## Crystals of space group Fm-3m that contain copper: computed lattice parameter a, density and density of states near the Fermi level

The following table holds the lattice parameter a, density and density of states near the Fermi level of 6 crystals of space group Fm-3m that contain copper. All values come from calculations with LDA in VASP 6.6.1.

```
crystal   a (Å)  density (g/cm³)  DOS within 0.2 eV of the Fermi level (states/eV per atom)
Sr2CuWO6   7.82             7.22                                                      0.223
Ni6Cu2C    7.08             9.19                                                      0.967
Cu3Sb      6.08             9.25                                                      0.314
Cu3Sn      6.00             9.53                                                      0.202
InCu7      7.29             9.58                                                      0.232
AlCu3      5.71             7.76                                                      0.258
```

For these crystals, knowing the density tells us little about the density of states near the Fermi level. The density barely separates Ni6Cu2C (9.19 g/cm³) from Cu3Sb (9.25 g/cm³), while the density of states near the Fermi level does: 0.967 states/eV per atom against 0.314 states/eV per atom. InCu7 gives the highest density, 9.58 g/cm³. At the other end, Sr2CuWO6 gives 7.22 g/cm³. As a rule, LDA yields volumes a little below the measured ones and densities a little above them.